# Overview of the ionisation energy, electron affinity and band gap of films that contain aluminium

Using SIESTA 5.4.2 with vdW-DF, I obtained the ionisation energy, electron affinity and band gap of 9 films that contain aluminium, listed in the table below. Before these calculations, I relaxed all structures with PBE.

| crystal | crystal structure | film | ionisation energy (eV) | electron affinity (eV) | band gap (eV) |
|---|---|---|---|---|---|
| Al5As2N3(100) | I-4m2 | 3.5 Å | 3.75 | 3.368 | 0.379 |
| Al6Ga4Sb5As5(100) | – | 8 Å, Sb at the surface | 4.55 | 3.786 | 0.764 |
| AlBN2(11-20) | P3m1 | 7.2 Å | 5.06 | 2.568 | 2.491 |
| AlGa4As5(010) | Cm | 8.2 Å | 5.06 | 3.792 | 1.268 |
| Al3Ga2As5(100) | – | 8 Å, As at the surface | 5.26 | 3.910 | 1.353 |
| Al6Ga4As5P5(100) | – | 8 Å, P at the surface | 5.44 | 4.014 | 1.424 |
| Al2PN(11-20) | R3m | 3.5 Å | 5.87 | 3.102 | 2.765 |
| AlGaO3(100) | C2/m | 5.9 Å | 7.04 | 3.992 | 3.045 |
| Al2O3(0001) | R-3c | 6.6 Å | 7.17 | 2.113 | 5.059 |

In this set, the ionisation energy is highest for Al2O3(0001) and lowest for Al5As2N3(100). Crystals with a higher ionisation energy tend to have a larger band gap as well, although the trend is not without exceptions.

The tendency does not hold for Al3Ga2As5(100) and AlBN2(11-20). The ionisation energy of Al3Ga2As5(100) is higher (5.26 eV, against 5.06 eV for AlBN2(11-20)). Its band gap is smaller (1.353 eV, against 2.491 eV). The 5 crystals that contain arsenic have a mean ionisation energy of 4.81 eV, compared with 6.29 eV for the others. AlGaO3(100) and Al2O3(0001) have nearly the same ionisation energy (7.04 eV and 7.17 eV), but clearly different band gaps (3.045 eV and 5.059 eV).